The table that follows gathers 8 crystals of space group Cm together with their minimum direct gaps. The values are not measured but calculated, with PBEsol as implemented in Quantum ESPRESSO. The mean atomic mass is derived from the formula of each crystal and not from the calculations.

```
crystal      minimum direct gap (eV)  mean atomic mass (u)
AlB3PN3                          0.9                    17
Y2ScBN4                          1.9                    36
GaInH6N2F6                       4.8                    21
Y2VGaO7                          3.0                    37
K3Na3Li6As4                      0.7                    33
K2BrClO6                         3.8                    29
Rb2BrClO6                        3.9                    38
Na2BrClO6                        3.8                    26
```

Of the crystals in the table, GaInH6N2F6 has the largest minimum direct gap, 4.8 eV, and K3Na3Li6As4 the smallest, 0.7 eV. Between mean atomic mass and minimum direct gap the table shows no evident connection. The 3 crystals that contain bromine have a mean minimum direct gap of 3.8 eV, the others one of 2.3 eV.